Calculated maximum atomic spin moment and band gap on the k-point mesh for 10 crystals that contain oxygen follow. Method: r2SCAN, program: VASP. The crystal structures used here had been relaxed with PBE+U. Zero stands for any gap under 0.1 eV. Atomic masses were taken from the formulas. They are not calculation output.

<table>
<tr><th>crystal</th><th>structure</th><th>max. spin moment of an atom (μB)</th><th>gap on the k-point mesh (eV)</th><th>mean atomic mass (u)</th></tr>
<tr><td>MnRu2O6</td><td>R-3m</td><td>4.58</td><td>0.0</td><td>39</td></tr>
<tr><td>Ba3MnCoO6</td><td>R-3c</td><td>3.96</td><td>0.0</td><td>57</td></tr>
<tr><td>MnAl2BiO6</td><td>R3</td><td>3.94</td><td>0.0</td><td>41</td></tr>
<tr><td>FeNi7Ge4O16</td><td>P-1</td><td>3.63</td><td>0.4</td><td>36</td></tr>
<tr><td>K3NaMnO4</td><td>C2/c</td><td>3.37</td><td>0.0</td><td>29</td></tr>
<tr><td>Cr3SbO7</td><td>R3m</td><td>2.92</td><td>0.4</td><td>35</td></tr>
<tr><td>LiYMnO4</td><td>Pnma</td><td>2.67</td><td>0.8</td><td>31</td></tr>
<tr><td>Ni3Bi4O6F6</td><td>I-43m</td><td>1.73</td><td>1.9</td><td>64</td></tr>
<tr><td>Ba2NiSeO6</td><td>Fm-3m</td><td>1.66</td><td>0.5</td><td>51</td></tr>
<tr><td>BaSr2V6O15</td><td>C2</td><td>0.97</td><td>0.3</td><td>36</td></tr>
</table>

Maximum atomic spin moment is largest for MnRu2O6, at 4.58 μB, and smallest for BaSr2V6O15, at 0.97 μB. Maximum atomic spin moment and band gap on the k-point mesh tend to move in opposite directions: where maximum atomic spin moment is larger, band gap on the k-point mesh is usually smaller. Compare LiYMnO4 and BaSr2V6O15: maximum atomic spin moment is 2.67 μB and 0.97 μB, band gap on the k-point mesh is 0.8 eV and 0.3 eV. So LiYMnO4 has the larger maximum atomic spin moment but the larger band gap on the k-point mesh. Mean maximum atomic spin moment: 3.70 μB for the 5 crystals that contain manganese, 2.18 μB for the rest.

Calculations of this kind leave open whether each crystal can be made. Some of them exist only on paper.